## Point defects in crystals that contain sulfur: change in volume per atom and distance to the site's neighbours

The table below lists the change in volume per atom and distance to the site's neighbours of 17 point defects in crystals that contain sulfur, all calculated with r2SCAN+D3(BJ) in the unnamed plane-wave code.

| crystal | crystal structure | defect | change in volume (%) | mean distance to neighbours (Å) |
|---|---|---|---|---|
| SnSeS | P2/m | I-doped, cell of 24 atoms | 4.10 | 3.04 |
| Hf2PtS6 | P-3m1 | I-doped, cell of 36 atoms | 2.11 | 2.93 |
| W4Se7S | Pm | I-doped, cell of 24 atoms | 1.31 | 2.79 |
| MoS2 | R3m | I-doped, cell of 48 atoms | 2.36 | 2.77 |
| Y2CS | R-3m | Si-doped, cell of 28 atoms | 3.25 | 2.73 |
| NbS2 | CdI2 type | 12.5% Se | 2.00 | 2.60 |
| Zn3CdS4 | P3m1 | In-doped, cell of 32 atoms | 0.83 | 2.59 |
| AlCuSeS | Cm | Sb-doped, −2.25% biaxial strain in the (11-20) plane, cell of 36 atoms | 0.59 | 2.56 |
| SiS2 | P2_1/c | 25% In | 2.88 | 2.49 |
| NbWSe2S2 | P3m1 | P-doped, cell of 24 atoms | -0.55 | 2.44 |
| TaW2MoS8 | Pmm2 | P-doped, cell of 24 atoms | 0.08 | 2.43 |
| LaGaS2O | Pbcm | As-doped, cell of 40 atoms | 4.19 | 2.32 |
| S | P3_221 | Co-doped, cell of 27 atoms | -1.45 | 2.21 |
| Bi2S2O | P4/nmm | 12.5% Sb | -0.94 | 2.20 |
| TaNb3Se4S4 | P3m1 | 25% N | -4.85 | 2.09 |
| TaS2 | P6_3/mmc | O-doped, cell of 24 atoms | -1.24 | 2.07 |
| HfSnSe2S2 | P3m1 | N-doped, cell of 24 atoms | -1.88 | 2.06 |

The distance to the site's neighbours ranges from 2.06 Å for N-doped HfSnSe2S2 to 3.04 Å for I-doped SnSeS. On the whole, the change in volume per atom is larger where the distance to the site's neighbours is larger. The trend does not hold for I-doped W4Se7S and As-doped LaGaS2O. With 2.79 Å, I-doped W4Se7S has the larger distance to the site's neighbours (against 2.32 Å for As-doped LaGaS2O), but its change in volume per atom is smaller: 1.31 % against 4.19 %.